For 14 crystals that contain cobalt we have calculated the maximum atomic spin moments with PBE, using VASP, and the results are collected in the following table. All crystal structures were first relaxed with a different method, namely PBEsol, and then used in these calculations. One column stands apart: the mean atomic mass is fixed by the formula and is not a result of the calculations.

| crystal | mean atomic mass (u) | max. spin moment of an atom (μB) |
|---|---|---|
| Li2TiCoO4 (P2/m) | 23 | 0.9 |
| Ti4FeCoO8 (F-43m) | 31 | 3.3 |
| CaCoCl5 (C2/c) | 39 | 0.6 |
| AlCo (C2/m) | 43 | 0.7 |
| Co5NiCu2 (P2/m) | 60 | 1.6 |
| CoCu (R-3m) | 61 | 1.6 |
| CoCu2 (C2/m) | 62 | 1.5 |
| YCo4Ni (Cmmm) | 64 | 1.5 |
| YCo5 (P6/mmm) | 64 | 1.5 |
| Co9CuAg2 (Pm) | 67 | 1.6 |
| MnCo3Ni3Pt (P-4m2) | 75 | 2.8 |
| CoRu (CsCl type) | 80 | 1.3 |
| Ta4Co6CuRh (Cm) | 104 | 0.9 |
| CoIrRu (P3m1) | 117 | 1.4 |

Between the mean atomic mass and the maximum atomic spin moment no clear relation can be seen in this table.